### Calculated band gaps for crystals that contain oxygen

For 7 crystals that contain oxygen, band gaps were calculated with HSE06, using VASP 6.6.1. The table gives the results. Before these calculations, all structures had been relaxed with r2SCAN. No calculation went into the mean atomic mass. It is taken from the formula.

\begin{tabular}{lrrr}
\hline
crystal & structure & mean atomic mass (u) & band gap (eV) \\
\hline
TlW2BiO6 & Pmm2 & 87.7 & 0.0 \\
NbPb2O4 & I4/mmm & 81.6 & 0.0 \\
BaTiS2O & P4/mmm & 53.1 & 1.0 \\
Sc3GaO & Pm-3m & 44.1 & 0.0 \\
BaCaZrTiO6 & P4mm & 41.2 & 3.1 \\
BaZrAl2O6 & P2\_1/c & 37.9 & 5.7 \\
AlCuO2 & R-3m & 30.6 & 3.5 \\
\hline
\end{tabular}

Sorting by band gap brings out an inverse trend. A larger band gap generally means a lower mean atomic mass. BaTiS2O and Sc3GaO go against this. BaTiS2O has the larger band gap (1.0 eV against 0.0 eV), yet its mean atomic mass is higher: 53.1 u against 44.1 u. Split the table into the 3 crystals that contain barium and the rest. The mean band gap is 3.3 eV in the first group and 0.9 eV in the second.